Below are volume per atom, density and band gap of 9 crystals that contain titanium, calculated with PW91 using ABINIT 10.8.3. The mean atomic mass column is taken from the formula, not calculated.

```
crystal	volume per atom (Å³)	mean atomic mass (u)	density (g/cm³)	band gap (eV)
TiN (rock salt)	9.58	31	5.4	0.00
TiO2 (P4_2/mnm)	10.63	27	4.2	1.84
PbTiO3 (cubic perovskite)	12.43	61	8.1	1.70
ZrTiO4 (I-4m2)	13.07	34	4.3	2.22
PbTiO3 (P4mm)	13.94	61	7.2	1.97
TiOs (CsCl type)	14.81	119	13.3	0.00
TiMoSi2 (P-6m2)	15.06	50	5.5	0.00
TiWSi2 (P-6m2)	15.07	72	7.9	0.00
TiW (CsCl type)	16.05	116	12.0	0.00
```

Where the mean atomic mass is higher, the volume per atom is mostly larger as well. TiOs breaks the pattern relative to TiWSi2, with a higher mean atomic mass (119 u vs 72 u) but a smaller volume per atom (14.81 Å³ vs 15.07 Å³). With PW91, calculated band gaps tend to come out below the measured values.